# Computed density and Debye temperature for crystals that contain cobalt

Below are 9 crystals that contain cobalt. The density and Debye temperature shown for them are EAM results from LAMMPS 22 Jul 2025.

```json
[
  {"crystal": "CoNi2Cu", "structure": "I-4m2", "density (g/cm³)": 8.91, "elastic Debye temperature (K)": 433},
  {"crystal": "Fe9CoPdPt", "structure": "Pm", "density (g/cm³)": 10.14, "elastic Debye temperature (K)": 410},
  {"crystal": "Co3NiCu4", "structure": "C2", "density (g/cm³)": 8.91, "elastic Debye temperature (K)": 398},
  {"crystal": "FeCoNi", "structure": "Amm2", "density (g/cm³)": 8.58, "elastic Debye temperature (K)": 374},
  {"crystal": "Co3NiPd4", "structure": "R-3m", "density (g/cm³)": 10.39, "elastic Debye temperature (K)": 340},
  {"crystal": "Fe2CoPd", "structure": "I4/mmm", "density (g/cm³)": 9.21, "elastic Debye temperature (K)": 326},
  {"crystal": "CoNi2Pt", "structure": "Cmmm", "density (g/cm³)": 13.30, "elastic Debye temperature (K)": 323},
  {"crystal": "Co2NiPt", "structure": "C2/m", "density (g/cm³)": 13.15, "elastic Debye temperature (K)": 308},
  {"crystal": "CoNiPt2", "structure": "Pmm2", "density (g/cm³)": 16.45, "elastic Debye temperature (K)": 265}
]
```

Put the Debye temperature next to the density. Where the Debye temperature is higher, the density is mostly lower. Compare Fe9CoPdPt with FeCoNi. The Debye temperature is 410 K for Fe9CoPdPt and 374 K for FeCoNi. The density is 10.14 g/cm³ for Fe9CoPdPt and 8.58 g/cm³ for FeCoNi. So here the trend breaks, since the density of Fe9CoPdPt is higher.

Compare Fe2CoPd and CoNi2Pt. Their Debye temperature is nearly the same, 326 K and 323 K. Their density is clearly different, 9.21 g/cm³ and 13.30 g/cm³. In the table, CoNiPt2 has the highest density. That value is 16.45 g/cm³. At the other end sits FeCoNi, with 8.58 g/cm³. Now split the table. 4 crystals contain platinum. Their mean density is 13.26 g/cm³. The others average 9.20 g/cm³.